Density of states near the Fermi level, mean nearest-neighbour distance, maximum atomic spin moment and work function across films that contain nickel

Take 7 films that contain nickel. Their density of states near the Fermi level, mean nearest-neighbour distance, maximum atomic spin moment and work function were worked out with BLYP in SIESTA, and that is what the table shows.

<table>
<tr><th>crystal</th><th>film</th><th>DOS within 0.2 eV of the Fermi level (states/eV per atom)</th><th>mean nearest-neighbour distance (Å)</th><th>max. spin moment of an atom (μB)</th><th>work function (eV)</th></tr>
<tr><td>Ni2Au3(111)</td><td>12 Å, Ni at the surface</td><td>1.67</td><td>2.7549</td><td>0.554</td><td>4.326</td></tr>
<tr><td>MnZnNi2(110)</td><td>8 Å, Mn at the surface</td><td>0.60</td><td>2.5148</td><td>3.944</td><td>3.927</td></tr>
<tr><td>FeNiCu3(001)</td><td>11 Å, Fe at the surface</td><td>0.73</td><td>2.4802</td><td>3.043</td><td>3.410</td></tr>
<tr><td>FeCoNi(0001)</td><td>12 Å, Fe at the surface</td><td>1.38</td><td>2.4521</td><td>2.528</td><td>4.590</td></tr>
<tr><td>CoNi2(0001)</td><td>12 Å, Ni at the surface</td><td>1.31</td><td>2.4521</td><td>1.699</td><td>4.456</td></tr>
<tr><td>CoNiCu(0001)</td><td>12 Å, Cu at the surface</td><td>1.07</td><td>2.4521</td><td>1.624</td><td>4.736</td></tr>
<tr><td>CoNiPt(0001)</td><td>12 Å, Pt at the surface</td><td>1.19</td><td>2.4521</td><td>1.772</td><td>5.077</td></tr>
</table>

Ni2Au3(111) comes out with the highest density of states near the Fermi level in the table, 1.67 states/eV per atom, while MnZnNi2(110) has the lowest, 0.60 states/eV per atom. Looking across the table, a higher density of states near the Fermi level tends to come with a smaller maximum atomic spin moment. Compare FeCoNi(0001) with CoNiCu(0001). The density of states near the Fermi level is higher for FeCoNi(0001) (1.38 states/eV per atom against 1.07 states/eV per atom), but the maximum atomic spin moment of FeCoNi(0001) is larger (2.528 μB against 1.624 μB).